Surface energy and work function of films that contain vanadium

Using PBEsol in VASP, surface energy and work function were calculated for 8 films that contain vanadium, and the table gives the results.

| crystal | crystal structure | film | surface energy (J/m²) | work function (eV) |
|---|---|---|---|---|
| VZn2Au(110) | P4/mmm | 3.9 Å | 1.40 | 4.5 |
| VInC2(10-10) | P6_3mc | 14.8 Å | 1.66 | 4.9 |
| ScVSi2Ge2(010) | Amm2 | 3.6 Å | 1.66 | 4.2 |
| VAl(11-20) | WC type | 4.1 Å | 1.95 | 4.1 |
| VNiPt(110) | Pmmm | 4.3 Å | 2.21 | 5.0 |
| TiVSi2Ge2(110) | F222 | 10.3 Å | 2.22 | 4.2 |
| VSi2(11-20) | P6_222 | 5.3 Å | 2.50 | 4.4 |
| TiVFe2(110) | P4/mmm | 4.1 Å | 2.55 | 4.4 |

Looking at the surface energy alone, the range runs from 1.40 J/m² for VZn2Au(110) to 2.55 J/m² for TiVFe2(110). In this table the surface energy and the work function show no clear relation.